**Ionisation energy, electron affinity and band gap of films with (001) faces**

Calculated values of ionisation energy, electron affinity and band gap for 11 films with (001) faces follow. Method: HSE06@PBE, program: GPAW 26.7.0. The crystal structures had been relaxed with PBEsol before these calculations.

```
crystal	crystal structure	film	ionisation energy (eV)	electron affinity (eV)	band gap (eV)
LiI(001)	rock salt	5.9 Å	6.70	1.56	5.149
NaCl(001)	rock salt	11.2 Å	7.73	1.36	6.370
NaSb(001)	P2_1/c	5.5 Å	3.94	2.25	1.690
AlH3(001)	Pnnm	8.6 Å	6.45	3.13	3.314
ZnO(001)	rock salt	19.2 Å	6.53	3.94	2.586
LiAgF4(001)	P2_1/c	4.0 Å	9.96	6.21	3.752
RbCl(001)	rock salt	6.5 Å	7.05	1.03	6.017
Na2Li3F5(001)	–	10 Å, Na at the surface	8.19	0.68	7.509
TaAlO4(001)	P2/c	7.3 Å	7.87	3.01	4.857
PbSe(001)	rock salt	15.2 Å	4.65	3.68	0.969
LiCl(001)	rock salt	12.8 Å	8.02	0.91	7.109
```

Crystals with a higher ionisation energy mostly have a larger band gap as well. The trend breaks for LiAgF4(001) and NaCl(001). Although the ionisation energy of LiAgF4(001) is higher, at 9.96 eV against 7.73 eV, its band gap of 3.752 eV is smaller than the 6.370 eV of NaCl(001). Of all entries, LiAgF4(001) reaches the highest ionisation energy (9.96 eV), while NaSb(001) has the lowest (3.94 eV).